The table below holds calculated values of transverse speed of sound and lattice parameter a for 13 crystals of space group Pmm2 that contain tin. All of them come from PET-MAD-S 1.6 runs in UPET.

\begin{tabular}{lrr}
\hline
crystal & transverse speed of sound (km/s) & a (Å) \\
\hline
Si4Ge6SnPb & 2.7 & 4.063 \\
Si5Ge8Sn3 & 2.9 & 4.069 \\
Ag3Pd3Sn2 & 1.6 & 4.732 \\
GeSnPb2 & 1.5 & 4.594 \\
SiGeSn2 & 2.4 & 4.219 \\
Ba4AlSn3 & 1.8 & 4.669 \\
ZnAg6Sn & 1.5 & 4.742 \\
Si3SnC4 & 5.8 & 3.197 \\
Cu6SnPb & 1.8 & 4.254 \\
GaCu6Sn & 2.3 & 4.252 \\
Si5Ge2Sn5 & 2.6 & 4.176 \\
GeSn2Pb & 1.7 & 4.530 \\
Ag6SnBi & 1.2 & 4.822 \\
\hline
\end{tabular}

Si3SnC4 has the highest transverse speed of sound in the table, 5.8 km/s, and Ag6SnBi the lowest, 1.2 km/s. In most pairs of crystals, the one with the larger lattice parameter a has the lower transverse speed of sound. Ag3Pd3Sn2 and GeSnPb2 go against this tendency: Ag3Pd3Sn2 has the larger lattice parameter a (4.732 Å against 4.594 Å), yet its transverse speed of sound is higher (1.6 km/s against 1.5 km/s). We split the table: the 5 crystals that contain silicon average 3.3 km/s in transverse speed of sound, the others 1.7 km/s.